# Table of minimum direct gaps for crystals of space group I4_1/amd

I calculated the minimum direct gaps of 7 crystals of space group I4_1/amd with PBE0@PBE, using GPAW, and put the results in the table below. All geometries had been relaxed with r2SCAN before I ran these calculations. I didn't compute the mean atomic mass. It is simply worked out from the formula.

```
crystal,minimum direct gap (eV),mean atomic mass (u)
ZrSiO4,7.9,31
HfSiO4,8.6,45
ZrHfO4,6.2,56
HfSiS4,3.6,56
HfSiSe4,2.5,87
HfSnO4,5.0,60
ZrO2,6.8,41
```

I get the largest minimum direct gap for HfSiO4, 8.6 eV, and the smallest minimum direct gap for HfSiSe4, 2.5 eV. In general, the mean atomic mass goes down as the minimum direct gap goes up. Where the minimum direct gap is larger, the mean atomic mass tends to be lower. One case that doesn't fit is HfSiO4 compared with ZrSiO4. The minimum direct gap of HfSiO4 is 8.6 eV and that of ZrSiO4 is 7.9 eV, but the mean atomic mass of HfSiO4 (45 u) is higher than the 31 u of ZrSiO4. Averaged over the 3 crystals that contain zirconium, the minimum direct gap is 7.0 eV. For the rest it is 4.9 eV. Replacing one element by the next one down its group (HfSiO4 8.6 eV, HfSiS4 3.6 eV, HfSiSe4 2.5 eV) lowers the minimum direct gap every time.